Here we collect defect formation energy, density of states near the Fermi level and maximum shift of a host atom of 9 nitrogen interstitials, each value calculated with r2SCAN using the unnamed plane-wave code.

<table>
<tr><th>crystal</th><th>crystal structure</th><th>defect</th><th>defect formation energy (eV)</th><th>DOS within 0.4 eV of the Fermi level (states/eV per atom)</th><th>max. shift of a host atom (Å)</th></tr>
<tr><td>CoSi2</td><td>fluorite</td><td>N interstitial, cell of 49 atoms</td><td>2.1</td><td>0.25</td><td>1.43</td></tr>
<tr><td>MoC</td><td>WC type</td><td>N interstitial, cell of 37 atoms</td><td>3.4</td><td>0.21</td><td>0.61</td></tr>
<tr><td>Co3PdSi8</td><td>Cmmm</td><td>N interstitial, cell of 25 atoms</td><td>1.4</td><td>0.23</td><td>0.50</td></tr>
<tr><td>HfB2</td><td>P6/mmm</td><td>N interstitial, cell of 55 atoms</td><td>4.0</td><td>0.11</td><td>0.46</td></tr>
<tr><td>Cu3Ge</td><td>P6_3/mmc</td><td>N interstitial, cell of 25 atoms</td><td>2.4</td><td>0.28</td><td>0.39</td></tr>
<tr><td>Mo</td><td>bcc</td><td>N interstitial, cell of 33 atoms</td><td>0.6</td><td>0.65</td><td>0.35</td></tr>
<tr><td>Sc4Ir7Si6</td><td>Im-3m</td><td>N interstitial, cell of 35 atoms</td><td>0.8</td><td>0.36</td><td>0.26</td></tr>
<tr><td>Ti7TaC4</td><td>R3m</td><td>N interstitial, cell of 25 atoms</td><td>-4.3</td><td>0.47</td><td>0.08</td></tr>
<tr><td>Ti2N</td><td>P4_2/mnm</td><td>N interstitial, cell of 25 atoms</td><td>2.7</td><td>0.43</td><td>0.07</td></tr>
</table>

The density of states near the Fermi level and the defect formation energy tend to move in opposite directions: a higher density of states near the Fermi level usually comes with a lower defect formation energy. Not every pair follows the pattern. For the N interstitial in Ti2N and the N interstitial in Co3PdSi8, the densities of states near the Fermi level are 0.43 states/eV per atom and 0.23 states/eV per atom, so the N interstitial in Ti2N has the higher density of states near the Fermi level, yet the defect formation energies are 2.7 eV and 1.4 eV, and the defect formation energy of the N interstitial in Ti2N is the higher one. For the density of states near the Fermi level, the N interstitial in Mo leads the table with 0.65 states/eV per atom, and the N interstitial in HfB2 comes last with 0.11 states/eV per atom.

All defects here are neutral. Their energies assume that atoms are exchanged with the pure elements.